## Shear modulus, transverse speed of sound and mean nearest-neighbour distance for a set of crystals of space group Pm-3m

Listed are 9 crystals of space group Pm-3m and their shear modulus, transverse speed of sound and mean nearest-neighbour distance. The calculations used PBE and were carried out in VASP.

<table>
<tr><th>crystal</th><th>shear modulus (GPa)</th><th>transverse speed of sound (km/s)</th><th>mean nearest-neighbour distance (Å)</th></tr>
<tr><td>Na4ClF3</td><td>22</td><td>3.055</td><td>2.52</td></tr>
<tr><td>SnPb3Te4</td><td>25</td><td>1.824</td><td>3.26</td></tr>
<tr><td>BaSr3F8</td><td>29</td><td>2.601</td><td>2.57</td></tr>
<tr><td>Li8SeS3</td><td>31</td><td>3.961</td><td>2.49</td></tr>
<tr><td>Y4P3N</td><td>67</td><td>3.815</td><td>2.76</td></tr>
<tr><td>TiGa3N4</td><td>105</td><td>4.007</td><td>2.15</td></tr>
<tr><td>SrB6</td><td>111</td><td>5.685</td><td>1.90</td></tr>
<tr><td>Sc4CN3</td><td>133</td><td>5.694</td><td>2.28</td></tr>
<tr><td>TaMo3C4</td><td>171</td><td>4.120</td><td>2.20</td></tr>
</table>

- The shear modulus mostly follows the transverse speed of sound. A higher transverse speed of sound usually comes with a higher shear modulus.
- Compare Na4ClF3 with SnPb3Te4. With 3.055 km/s against 1.824 km/s, Na4ClF3 has the higher transverse speed of sound. Its shear modulus, however, is lower, at 22 GPa against 25 GPa.
- The shear modulus ranges from 22 GPa for Na4ClF3 to 171 GPa for TaMo3C4.
- Li8SeS3 and TiGa3N4 have nearly the same transverse speed of sound, 3.961 km/s and 4.007 km/s, but clearly different shear moduli: 31 GPa and 105 GPa.